Defect formation energy and maximum shift of a host atom of carbon interstitials

For 9 carbon interstitials, the defect formation energy and maximum shift of a host atom below were computed with PBE using VASP.

| crystal | crystal structure | defect | defect formation energy (eV) | max. shift of a host atom (Å) |
|---|---|---|---|---|
| Nb2AlC | P6_3/mmc | C interstitial, −0.75% biaxial strain in the (0001) plane, cell of 33 atoms | 1.07 | 0.183 |
| Al2Cu | C2/m | C interstitial, cell of 37 atoms | 1.38 | 0.202 |
| BaPtP | P2_13 | C interstitial, cell of 25 atoms | 2.55 | 0.636 |
| NbMoN2 | P-6m2 | C interstitial, cell of 37 atoms | 3.56 | 0.630 |
| MoN | P6_3mc | C interstitial, cell of 33 atoms | 3.62 | 0.824 |
| Hf3TiN4 | I4/mmm | C interstitial, cell of 33 atoms | 4.21 | 0.854 |
| WC | WC type | C interstitial, +0.5% biaxial strain in the (0001) plane, cell of 37 atoms | 5.43 | 0.665 |
| TiB2 | P6/mmm | C interstitial, cell of 25 atoms | 6.07 | 0.147 |
| SiC | P3m1 | C interstitial, cell of 41 atoms | 6.97 | 0.629 |

- No clear link between maximum shift of a host atom and defect formation energy appears in these values.
- The defect formation energy ranges from 1.07 eV for the C interstitial in Nb2AlC to 6.97 eV for the C interstitial in SiC.
- The C interstitial in BaPtP and the C interstitial in SiC almost match in maximum shift of a host atom (0.636 Å against 0.629 Å). Their defect formation energies, 2.55 eV and 6.97 eV, do not.

Neutral defects only, and atoms are exchanged with the pure elements.